Collected here are the minimum direct gap, volume per atom, density and effective hole mass of 16 crystals of three elements, as obtained from rev-vdW-DF2 calculations in VASP.

| crystal | structure | minimum direct gap (eV) | volume per atom (Å³) | density (g/cm³) | hole mass (mₑ) |
|---|---|---|---|---|---|
| CrMo3O12 | Pm | 1.346 | 12.5 | 4.4 | 1.80 |
| TiCdCl6 | R-3m | 1.895 | 31.4 | 2.5 | 3.44 |
| Ga2SeS | C2/m | 0.938 | 23.4 | 4.4 | 0.27 |
| MgCN2 | R-3m | 4.565 | 10.9 | 2.5 | 1.19 |
| AlGeTe3 | P-31m | 0.984 | 29.9 | 5.4 | 0.31 |
| W3MoS8 | Imm2 | 1.524 | 18.0 | 7.0 | 0.72 |
| Sn3Se4S2 | C2/m | 0.660 | 25.3 | 5.4 | 0.62 |
| SnBi4Te7 | P-3m1 | 0.306 | 34.3 | 7.5 | 0.08 |
| AlIn7S8 | Cm | 0.861 | 26.1 | 4.3 | 0.29 |
| Ga4Se3S | Cm | 0.849 | 24.1 | 4.7 | 0.25 |
| Ga2Ge4O11 | P-1 | 1.746 | 14.5 | 4.1 | 3.77 |
| Hf4SeS7 | P3m1 | 1.306 | 22.6 | 6.2 | 0.30 |
| GaIn3S4 | Cm | 0.668 | 25.4 | 4.4 | 0.24 |
| BaSnO2 | Pma2 | 1.750 | 19.7 | 6.1 | 0.59 |
| GeSnS4 | P-3m1 | 1.022 | 21.4 | 4.1 | 0.91 |
| PdSeO3 | P2_1/m | 1.319 | 15.1 | 5.1 | 2.17 |

Among these crystals, the largest effective hole mass belongs to Ga2Ge4O11 (3.77 mₑ) and the smallest effective hole mass to SnBi4Te7 (0.08 mₑ). On the whole, a larger minimum direct gap goes with a larger effective hole mass in this table. Against this trend, Ga2SeS has a larger minimum direct gap than Sn3Se4S2 (0.938 eV and 0.660 eV), but an effective hole mass that is smaller, 0.27 mₑ as opposed to 0.62 mₑ. The 4 crystals that contain oxygen have a mean effective hole mass of 2.08 mₑ, the others one of 0.72 mₑ. Close in minimum direct gap (1.746 eV and 1.750 eV), the crystals Ga2Ge4O11 and BaSnO2 are far apart in effective hole mass, at 3.77 mₑ and 0.59 mₑ.